Each row of the table is one of 13 crystals that contain nitrogen, with its formation energy, Young's modulus, density and longitudinal speed of sound as obtained from PBE calculations in the unnamed code.

```
crystal,structure,formation energy (eV/atom),Young's modulus (GPa),density (g/cm³),longitudinal speed of sound (km/s)
GaIn2Sb2N,P3m1,0.2065,51.7,5.7,3.6
Ge2N2O,Cmc2_1,-0.4992,142.8,4.4,6.0
Sr4In2PN,Amm2,-0.5671,36.9,4.3,3.3
Mg4Si3SnN8,R3m,-0.6287,177.0,3.6,7.9
ZnSiN2,P2_1/c,-0.6651,223.6,4.5,8.0
YAlInN3,P-3m1,-0.6700,213.6,6.2,6.8
TaNbN2,P-3m1,-0.9534,478.8,11.5,7.1
Ta3NbN4,C2,-1.1026,593.8,13.1,7.1
TiTaN2,Imm2,-1.2487,472.1,10.3,7.3
Y6AlN7,C2/m,-1.4846,257.0,5.6,7.3
Hf3Ti2N5,C2/m,-1.6623,393.4,10.6,6.6
TiSiN2O,P2_1,-1.6778,123.5,2.8,7.8
Zr3Hf2N5,R-3m,-1.7072,382.1,9.7,6.9
```

As a general tendency, the Young's modulus and the density rise together: crystals whose Young's modulus is higher usually have a higher density. GaIn2Sb2N and Mg4Si3SnN8 are one counterexample. The Young's modulus of Mg4Si3SnN8 (177.0 GPa) is higher than that of GaIn2Sb2N (51.7 GPa), but the density of Mg4Si3SnN8 (3.6 g/cm³) is lower than that of GaIn2Sb2N (5.7 g/cm³). Looking at the Young's modulus column, Ta3NbN4 comes out on top with 593.8 GPa and Sr4In2PN at the bottom with 36.9 GPa.

With PBE, the calculated volumes are usually a little larger than the measured values, so the densities come out slightly low.